# Defect formation energy and density of states near the Fermi level in point defects in crystals that contain osmium

Here we collect the defect formation energy and density of states near the Fermi level of 7 point defects in crystals that contain osmium. The values come from calculations with PBE, run in CP2K.

| crystal | crystal structure | defect | defect formation energy (eV) | DOS within 0.4 eV of the Fermi level (states/eV per atom) |
|---|---|---|---|---|
| ZrOs | CsCl type | Zr vacancy, cell of 31 atoms | 4.44 | 0.3 |
| CsOs2O6 | Fd-3m | Os vacancy, cell of 35 atoms | 3.16 | 0.5 |
| TiOs | CsCl type | Os vacancy, cell of 31 atoms | 2.51 | 0.3 |
| ZrOs2 | P6_3/mmc | Zr-on-Os antisite (6-fold site), cell of 36 atoms | 1.94 | 0.9 |
| HfOs | R-3m | Hf-on-Os antisite, +2% biaxial strain in the (111) plane, cell of 32 atoms | 0.97 | 0.4 |
| Al13Os4 | C2/m | Os-on-Al antisite (site 5 of 7), cell of 34 atoms | 0.80 | 0.3 |
| PtOsO4 | Cmmm | Pt vacancy, cell of 23 atoms | 0.34 | 0.5 |

In this table, the defect formation energy of the Zr vacancy in ZrOs is the highest, at 4.44 eV. That of the Pt vacancy in PtOsO4 is the lowest, at 0.34 eV. Knowing the defect formation energy of a crystal here says little about its density of states near the Fermi level. The defect energies assume neutral defects. Atoms are exchanged with the pure elements.